**Computed volume per atom, density and band gap for a set of crystals that contain fluorine**

For 15 crystals that contain fluorine, the volume per atom, density and band gap were calculated with PBE, using Quantum ESPRESSO. The results are given in the table below. The mean atomic mass column follows from the chemical formula and does not depend on the calculations.

| crystal | structure | volume per atom (Å³) | mean atomic mass (u) | density (g/cm³) | band gap (eV) |
|---|---|---|---|---|---|
| BeF2 | fluorite | 8.0 | 15.67 | 3.3 | 6.140 |
| MgF2 | Pa-3 | 10.5 | 20.77 | 3.3 | 6.701 |
| RbAlF4 | P4/mbm | 14.6 | 31.41 | 3.6 | 6.879 |
| LiYF4 | R-3m | 13.2 | 28.64 | 3.6 | 6.821 |
| Rb2KGaF6 | Fm-3m | 18.0 | 39.37 | 3.6 | 5.911 |
| Rb2CaZnF6 | P4/mmm | 16.6 | 39.04 | 3.9 | 4.683 |
| CsRbGeF6 | P3m1 | 18.9 | 45.00 | 3.9 | 5.837 |
| CsSrF3 | cubic perovskite | 22.4 | 55.50 | 4.1 | 6.281 |
| Cs3CuF5 | P4/mbm | 23.8 | 61.92 | 4.3 | 1.208 |
| Cs2YAgF6 | Fm-3m | 20.7 | 57.66 | 4.6 | 3.351 |
| SrPdF4 | I4/mcm | 15.8 | 45.01 | 4.7 | 1.123 |
| Sr2Ti2Sb2OF2 | I4/mmm | 20.0 | 63.17 | 5.2 | 0.000 |
| BaCuF3 | cubic perovskite | 15.7 | 51.57 | 5.5 | 0.000 |
| LiAuF2 | P4/mmm | 17.3 | 60.48 | 5.8 | 0.000 |
| In2F | CdI2 type | 21.8 | 82.88 | 6.3 | 0.000 |

In most cases, a higher mean atomic mass goes together with a larger volume per atom. Compare Sr2Ti2Sb2OF2 and CsSrF3: the mean atomic mass is higher for Sr2Ti2Sb2OF2 (63.17 u as opposed to 55.50 u), yet the volume per atom of Sr2Ti2Sb2OF2 is smaller, at 20.0 Å³ against 22.4 Å³. Taking the 4 crystals that contain caesium as one group, their mean volume per atom is 21.4 Å³. The remaining crystals have a mean of 15.6 Å³. Calculations of this kind do not show whether all of these crystals can be made, and some of them exist only on paper.